Computed electron affinity, minimum direct gap and ionisation energy for films that contain gallium

Below are 6 films that contain gallium with their electron affinity, minimum direct gap and ionisation energy, each calculated with vdW-DF2 using SIESTA 5.4.2. All calculations start from structures relaxed with r2SCAN.

| crystal | crystal structure | film | electron affinity (eV) | minimum direct gap (eV) | ionisation energy (eV) |
|---|---|---|---|---|---|
| GaIn2SbAs2(100) | Imm2 | 6.5 Å | 4.5 | 0.8 | 5.0 |
| Al4GaSb5(100) | Imm2 | 4.4 Å | 3.5 | 1.6 | 5.0 |
| AlGa2As2P(010) | Imm2 | 4.0 Å | 3.7 | 1.7 | 5.4 |
| GaCuSe2(110) | I-42d | 3.9 Å | 3.7 | 2.1 | 5.7 |
| LiGaSe2(110) | I-42d | 4.2 Å | 3.5 | 2.8 | 6.1 |
| ScAl2GaO6(10-10) | P-3m1 | 5.4 Å | 4.5 | 2.2 | 6.7 |

On the whole, a larger minimum direct gap goes with a higher ionisation energy, but not in every case. The trend does not hold for LiGaSe2(110) and ScAl2GaO6(10-10). With 2.8 eV against 2.2 eV, LiGaSe2(110) has the larger minimum direct gap, and still its ionisation energy, at 6.1 eV, is lower than that of ScAl2GaO6(10-10), at 6.7 eV.